**Effective electron mass and minimum direct gap of crystals that contain tin from calculation**

Covered here: 7 crystals that contain tin, each with its effective electron mass and minimum direct gap as calculated by LDA in GPAW. Before the calculations, each structure was relaxed with rev-vdW-DF2.

```
crystal      structure  electron mass (mₑ)  minimum direct gap (eV)
ZnSnO2              Cm               0.650                      2.0
SrSnO2          P2_1/m               0.920                      1.8
Ge3SnO4             Pm               0.609                      1.6
GeSnPCl         Pmn2_1               0.354                      1.2
GeSnSeS         Pmc2_1               0.288                      0.8
Sn2SeS          P2_1/m               0.189                      0.7
Ge3SnTe2Se2         Pm               0.179                      0.5
```

Minimum direct gap and effective electron mass tend to rise together here: where the minimum direct gap is larger, the effective electron mass is usually larger too. For ZnSnO2 (minimum direct gap 2.0 eV, effective electron mass 0.650 mₑ) and SrSnO2 (minimum direct gap 1.8 eV, effective electron mass 0.920 mₑ), the tendency fails: the larger minimum direct gap belongs to ZnSnO2, yet its effective electron mass is smaller.